We calculated the volume per atom and Fermi velocity of 6 crystals of four elements with PBEsol in VASP and list the results below.

| crystal | volume per atom (Å³) | mean Fermi velocity (×10⁵ m/s) |
|---|---|---|
| YAgTeO (P3m1) | 22.4 | 3.1 |
| YBiTeSe (R3m) | 29.4 | 4.5 |
| EuCdCuPd (F-43m) | 19.1 | 2.4 |
| TaCoNiIr (Pmmm) | 12.8 | 2.8 |
| AlCuIrRu (P4mm) | 13.0 | 2.7 |
| CdSiSbP (R3m) | 25.2 | 3.8 |

- YBiTeSe has the largest volume per atom in the table, at 29.4 Å³, and TaCoNiIr the smallest, at 12.8 Å³.
- Ordered by Fermi velocity, the crystals fall roughly into the same order of volume per atom.
- TaCoNiIr is an exception: its Fermi velocity is higher than that of EuCdCuPd (2.8 ×10⁵ m/s against 2.4 ×10⁵ m/s), yet its volume per atom is smaller (12.8 Å³ against 19.1 Å³).